VASP 6.6.1 calculations with PBEsol gave the substitution energy, maximum atomic spin moment and gap between filled and empty levels of the 7 point defects in crystals that contain oxygen tabulated below.

```
crystal,crystal structure,defect,substitution energy (eV),max. spin moment of an atom (μB),gap between filled and empty levels (eV)
Al4GeO8,C2/m,"Mg-doped, cell of 26 atoms",3.2,0.19,0.00
SiO2,P6_322,"H-doped, cell of 36 atoms",6.6,0.19,0.93
ScZnGaO4,R3m,"N-doped, cell of 28 atoms",5.4,0.44,0.00
TiO2,C2,"Cl-doped, cell of 24 atoms",3.0,0.34,0.22
NiO,R-3m,"Ca-doped, cell of 28 atoms",-4.5,1.29,0.56
Sc2Ge2O7,C2/m,"B-doped, cell of 33 atoms",0.8,0.41,0.44
SiGe3O8,C2/m,"Bi-doped, cell of 36 atoms",4.8,0.22,0.00
```

In this table, the substitution energy does not follow the gap between filled and empty levels in any clear way.

Each defect is neutral, and its energy is for exchange of atoms with the pure elements.